### Transverse speed of sound, linear thermal expansion coefficient at 300 K and longitudinal speed of sound for crystals of space group Fd-3m

These are my PET-OMAD-S results from UPET 0.3.1 for 10 crystals of space group Fd-3m, listing the transverse speed of sound, linear thermal expansion coefficient at 300 K and longitudinal speed of sound of each.

<table>
<tr><th>crystal</th><th>transverse speed of sound (km/s)</th><th>linear thermal expansion at 300 K (×10⁻⁶/K)</th><th>longitudinal speed of sound (km/s)</th></tr>
<tr><td>TaW</td><td>1.92</td><td>6.0</td><td>4.2</td></tr>
<tr><td>SnS2</td><td>2.58</td><td>1.4</td><td>4.3</td></tr>
<tr><td>HfS2</td><td>2.20</td><td>6.9</td><td>3.7</td></tr>
<tr><td>ZrS2</td><td>2.70</td><td>7.8</td><td>4.6</td></tr>
<tr><td>LiAl</td><td>4.25</td><td>22.2</td><td>7.1</td></tr>
<tr><td>Nb</td><td>1.72</td><td>7.2</td><td>4.8</td></tr>
<tr><td>NbW</td><td>2.19</td><td>5.7</td><td>4.7</td></tr>
<tr><td>LiGa</td><td>2.44</td><td>30.7</td><td>4.3</td></tr>
<tr><td>VW</td><td>2.18</td><td>5.8</td><td>4.8</td></tr>
<tr><td>LiZn</td><td>2.53</td><td>27.5</td><td>4.4</td></tr>
</table>

In this set, the longitudinal speed of sound and the linear thermal expansion coefficient at 300 K don't seem to be connected in any obvious way. The mean longitudinal speed of sound is 5.3 km/s among the 3 crystals that contain lithium, against 4.4 km/s among those that don't.